### Exercise: comparing work function and density of states near the Fermi level across films with (10-10) faces

The table below lists the work function and density of states near the Fermi level of 16 films with (10-10) faces, all calculated with PBE in CP2K.

```
crystal          crystal structure                     film  work function (eV)  DOS within 0.2 eV of the Fermi level (states/eV per atom)
ReB2(10-10)               P6_3/mmc                    7.6 Å                4.94                                                       0.31
CoNi2Si6(10-10)              P-3m1                   13.2 Å                4.73                                                       0.32
MoC(10-10)                       –    8 Å, C at the surface                4.75                                                       0.40
ZrNb2N3(10-10)                   –   8 Å, Zr at the surface                3.43                                                       0.41
Pt2Te3Se(10-10)                  –  14 Å, Se at the surface                5.30                                                       0.43
AuPdSn2(10-10)               P-3m1                    7.3 Å                4.14                                                       0.46
TaNbC2(10-10)                 R-3m                    4.6 Å                4.50                                                       0.47
Ta2WCN2(10-10)                   –    9 Å, C at the surface                4.66                                                       0.48
ZrTi2N3(10-10)               P-3m1                   10.7 Å                3.97                                                       0.49
Mo3AsC2(10-10)                   –   8 Å, As at the surface                4.95                                                       0.74
CuPt(10-10)                   R-3m                    5.5 Å                5.18                                                       0.88
RuMoP(10-10)                 P-62m                   15.7 Å                3.82                                                       0.90
TiS(10-10)                       –    8 Å, S at the surface                3.89                                                       1.21
Ti(10-10)                        –  14 Å, Ti at the surface                3.48                                                       1.21
Ru(10-10)                      hcp                    9.4 Å                4.85                                                       1.34
RhBi(10-10)              NiAs type                    3.6 Å                4.56                                                       1.50
```

- Reading down the work function column, Pt2Te3Se(10-10) has the largest value at 5.30 eV, and ZrNb2N3(10-10) has the smallest at 3.43 eV.
- If we sort the crystals by work function, the density of states near the Fermi level values come out in no recognisable order.
- Among the crystals, 3 contain titanium. Their work function averages 3.78 eV, and that of the other crystals averages 4.60 eV.
- ZrNb2N3(10-10) and Ti(10-10) have almost equal work function, 3.43 eV and 3.48 eV. Their density of states near the Fermi level, however, is quite different, 0.41 states/eV per atom for ZrNb2N3(10-10) and 1.21 states/eV per atom for Ti(10-10).